**Results for crystals that contain oxygen: band gaps**

The table below lists the band gaps of 15 crystals that contain oxygen, calculated with LDA in FLEUR MaX-R8.1. The structures were taken from an earlier relaxation with PBE+D3(BJ). The mean atomic mass requires no calculation, since it is determined by the formula alone.

| crystal | mean atomic mass (u) | band gap (eV) |
|---|---|---|
| Bi2SBr2O (P-4m2) | 104.3 | 1.0 |
| ZnO (P4/nmm) | 40.7 | 0.0 |
| WMoO4 (P-6m2) | 57.3 | 0.4 |
| LiAsO2 (P4mm) | 28.5 | 1.2 |
| WO2 (P6_3/mmc) | 71.9 | 1.0 |
| SnSO (P4/nmm) | 55.6 | 0.0 |
| NbO2 (P6_3/mmc) | 41.6 | 0.0 |
| Bi2SI2O (P-4m2) | 120.0 | 1.1 |
| AlInO2 (P4/mmm) | 43.4 | 0.0 |
| BiIO (P4/nmm) | 117.3 | 1.5 |
| PbO (Pmn2_1) | 111.6 | 1.7 |
| CdO (rock salt) | 64.2 | 0.0 |
| SiCO4 (Cmmm) | 17.3 | 1.9 |
| Ge2CO2 (I-4m2) | 37.9 | 1.3 |
| MgO (P4/nmm) | 20.2 | 1.7 |

Here the mean atomic mass varies without clear regard to the band gap.